Calculated density and mean nearest-neighbour distance of crystals that contain strontium

The following table collects density and mean nearest-neighbour distance for 13 crystals that contain strontium. These are calculated values, obtained with PBEsol using the unnamed code. The column with the mean atomic mass is not calculated. Its values follow from the formula of each crystal.

```
crystal      structure  density (g/cm³)  mean atomic mass (u)  mean nearest-neighbour distance (Å)
SrCo2O3           Cmmm             5.55                 42.25                                1.961
Ba2SrPt3Sb3        R32             8.64                145.87                                2.907
SrPdAs        P6_3/mmc             6.45                 89.65                                2.736
Sr4Al3GaGe4      P-6m2             4.45                 65.97                                2.771
BaSrNb6O12         R3m             6.79                 48.72                                2.113
SrCaO2          P4/mmm             4.34                 39.92                                2.480
Sr3SeS2          P-3m1             4.07                 67.66                                3.011
Ba2Sr2CaO5          Cm             5.34                 57.00                                2.483
SrZnTeO           Cmcm             5.16                 74.15                                2.156
SrPbO2          P4/mmm             7.95                 81.70                                2.564
SrSO3           P2_1/m             4.01                 33.54                                1.753
SrSn2Sb2         P-3m1             5.82                113.71                                3.056
Sr3Ru2O7        I4/mmm             6.22                 48.08                                2.104
```

The mean nearest-neighbour distance ranges from 1.753 Å for SrSO3 to 3.056 Å for SrSn2Sb2. There is a tendency in the table for the mean atomic mass to be higher where the mean nearest-neighbour distance is larger. Sr3SeS2 and SrPdAs are one example that goes against this tendency. Sr3SeS2 has the larger mean nearest-neighbour distance (3.011 Å against 2.736 Å), but its mean atomic mass is lower: 67.66 u against 89.65 u. A similar mean nearest-neighbour distance does not mean a similar mean atomic mass. Sr3SeS2 (3.011 Å) and SrSn2Sb2 (3.056 Å) show this, with mean atomic masses of 67.66 u and 113.71 u.